**Band gap and effective electron mass of crystals that contain zinc: calculated values**

For 7 crystals that contain zinc, the band gap and effective electron mass were calculated with PBE+rVV10L using VASP 6.6.1, and the values are given below. Prior to these calculations, all structures were relaxed with PBE. It should be kept in mind that the mean atomic mass is given by the formula alone.

| crystal | structure | mean atomic mass (u) | band gap (eV) | electron mass (mₑ) |
|---|---|---|---|---|
| ZnSiO3 | C2/m | 28 | 2.70 | 0.378 |
| ZnAl2S4 | spinel | 35 | 2.43 | 0.426 |
| Zn2SiSnO6 | Cm | 37 | 1.83 | 0.284 |
| ZnSnO3 | C2/m | 46 | 1.54 | 0.244 |
| ZrZnCu2S4 | I-4 | 51 | 1.08 | 0.646 |
| Zn6SeS5 | P3m1 | 53 | 1.43 | 0.151 |
| ZnCdTe2 | R3m | 108 | 0.58 | 0.058 |

A tendency is seen for the mean atomic mass to fall as the band gap rises: a larger band gap mostly goes with a lower mean atomic mass. This tendency is not followed by Zn6SeS5 and ZrZnCu2S4. Although Zn6SeS5 has the larger band gap (1.43 eV, compared with 1.08 eV for ZrZnCu2S4), its mean atomic mass of 53 u is higher than the 51 u of ZrZnCu2S4. The band gap ranges from 0.58 eV for ZnCdTe2 to 2.70 eV for ZnSiO3.